## Density and volume per atom for a set of crystals that contain oxygen

Below are density and volume per atom for 10 crystals that contain oxygen. These are calculated values, obtained with WC in Quantum ESPRESSO 7.5. Mean atomic masses are given from the formula and are not calculation results.

```
crystal,structure,mean atomic mass (u),density (g/cm³),volume per atom (Å³)
SiO2,Ama2,20.03,2.15,15.46
PbSbAsO6,P312,55.54,6.69,13.79
YVO4,I4_1/amd,33.97,4.28,13.19
Zn3CdO4,P3m1,46.57,6.04,12.81
NbO,Pm-3m,54.45,7.32,12.34
Na2TaNbO6,R-3,41.58,5.79,11.93
ZrSiO4,I4_1/amd,30.55,4.65,10.92
IrO2,rutile,74.74,11.70,10.61
VO,Pm-3m,33.47,5.71,9.74
NbAlO4,P-4m2,30.65,5.23,9.74
```

No clear link between the density and the volume per atom is seen here. To get the density in g/cm³, take the mean atomic mass in u, divide it by the volume per atom in Å³, and multiply by 1.6605.